For 14 crystals that contain silver, the maximum atomic spin moments were calculated with LDA, using FLEUR, and the results are collected in the following table. The crystal structures had been relaxed beforehand with PBEsol. The mean atomic mass given in the table is not a result of the calculations but follows directly from the formula.

```
crystal             mean atomic mass (u)  max. spin moment of an atom (μB)
CoAgMo6 (Pm-3)                     92.81                              0.11
CrAgS2 (R3m)                       56.00                              2.65
HfCrAgS4 (P2/m)                    66.66                              2.62
CoAgAu2Sn4 (P2/m)                 129.45                              0.00
Ti2ZnAg (P4/mmm)                   67.25                              0.00
Ti2AlAg (I4/mmm)                   57.65                              0.00
CoAg (NiAs type)                   83.40                              1.71
Co3Ag (Cu3Au type)                 71.17                              1.67
Fe6AgSn4 (R-3m)                    83.43                              2.00
NiAg (R-3m)                        83.28                              0.27
Ni3AgC (Pm-3m)                     59.19                              0.00
NiAg (CsCl type)                   83.28                              0.15
CoAg (P4/mmm)                      83.40                              1.67
AlCoAg2 (R-3m)                     75.41                              1.69
```

For HfCrAgS4 and Ti2ZnAg the mean atomic mass is practically the same (66.66 u and 67.25 u), whereas the maximum atomic spin moment is not (2.62 μB and 0.00 μB). The table offers no clear connection between the mean atomic mass of a crystal and its maximum atomic spin moment. Separating out the 3 crystals that contain nickel gives a mean maximum atomic spin moment of 0.14 μB for this group and 1.28 μB for the others.